**Results for films with (010) faces that contain selenium: ionisation energy and band gap**

Using VASP at the HSE06 level, we obtain the ionisation energy and band gap of 10 films with (010) faces that contain selenium, listed in the table. We take the crystal structures as relaxed with PBEsol and do not relax them again.

```
crystal            crystal structure    film  ionisation energy (eV)  band gap (eV)
GaCuSeS(010)                      Cc   3.8 Å                   6.345           3.15
ZnCd3Se3S(010)                    Cm  10.4 Å                   6.371           2.55
Sb4Te5Se(010)                   C2/m   8.5 Å                   5.088           1.09
Mg4TeSe3(010)                     Cm  10.7 Å                   6.515           3.35
ZnCd3Se2S2(010)                   Cm  10.3 Å                   6.515           2.73
Mg2SeS(010)                     Pmmn  16.0 Å                   5.568           2.86
Ge3TeSeS(010)                     Cm   5.9 Å                   4.934           0.86
Mg5Se2S3(010)                     Cm   8.2 Å                   6.967           4.01
SnPb4Se5(010)                   R-3m   8.6 Å                   4.798           1.31
Ge3Sn2Te3Se2(010)                 Cm   8.3 Å                   4.779           1.00
```

The largest value of the ionisation energy belongs to Mg5Se2S3(010) (6.967 eV) and the smallest to Ge3Sn2Te3Se2(010) (4.779 eV). Sorting by ionisation energy, we find that the band gap mostly rises along with it. A comparison of ZnCd3Se3S(010) and Mg2SeS(010) runs against this tendency. ZnCd3Se3S(010) has the higher ionisation energy of the two (6.371 eV against 5.568 eV), while its band gap (2.55 eV) is smaller than that of Mg2SeS(010) (2.86 eV).